This memo covers 9 crystals of the NiAs type. For each one the table gives the lattice parameter b and lattice parameter c, calculated with PET-OMat-S in UPET 0.3.1.

| crystal | b (Å) | c (Å) |
|---|---|---|
| ZnTe | 7.09 | 6.67 |
| CrSb | 6.92 | 5.93 |
| NiSb | 6.85 | 5.16 |
| ZrGe | 6.61 | 6.85 |
| HfGe | 6.58 | 6.71 |
| ZrSi | 6.51 | 6.80 |
| HfSi | 6.45 | 6.69 |
| TiS | 5.59 | 6.55 |
| VS | 5.50 | 6.10 |

Comparing lattice parameter c with lattice parameter b across these crystals gives no recognisable trend. Of all entries, ZnTe shows the largest lattice parameter b (7.09 Å), while VS shows the smallest lattice parameter b (5.50 Å).